We calculated the elastic constant C12 and estimated Vickers hardness of 9 crystals that contain silicon with MACE-MPA-0 as implemented in MACE 0.3.16, and the values are collected in the table. The mean atomic mass in the table was obtained from the chemical formula and was not a result of the calculations.

| crystal | C12 (GPa) | mean atomic mass (u) | estimated Vickers hardness (GPa) |
|---|---|---|---|
| Si8Ge7C (F-43m) | 51.3 | 46.6 | 6 |
| Si7Ge8Sn (F-43m) | 52.1 | 56.0 | 6 |
| SiGe (wurtzite) | 52.4 | 50.4 | 7 |
| Si9Ge (R3m) | 53.1 | 32.5 | 7 |
| Si2C (I-4m2) | 60.8 | 22.7 | 11 |
| SiGe5N8 (I-4) | 149.8 | 35.9 | 14 |
| SiSn2N4 (spinel) | 122.7 | 45.9 | 19 |
| GeSiC2 (P3m1) | 109.1 | 31.2 | 19 |
| SiC (zinc blende) | 155.3 | 20.0 | 24 |

A tendency was seen for the elastic constant C12 to be higher in crystals with a higher estimated Vickers hardness. For GeSiC2 and SiGe5N8, the relation was reversed: GeSiC2 had the higher estimated Vickers hardness (19 GPa, compared with 14 GPa), yet its elastic constant C12 (109.1 GPa) was lower than that of SiGe5N8 (149.8 GPa). The elastic constant C12 ranged from 51.3 GPa for Si8Ge7C to 155.3 GPa for SiC.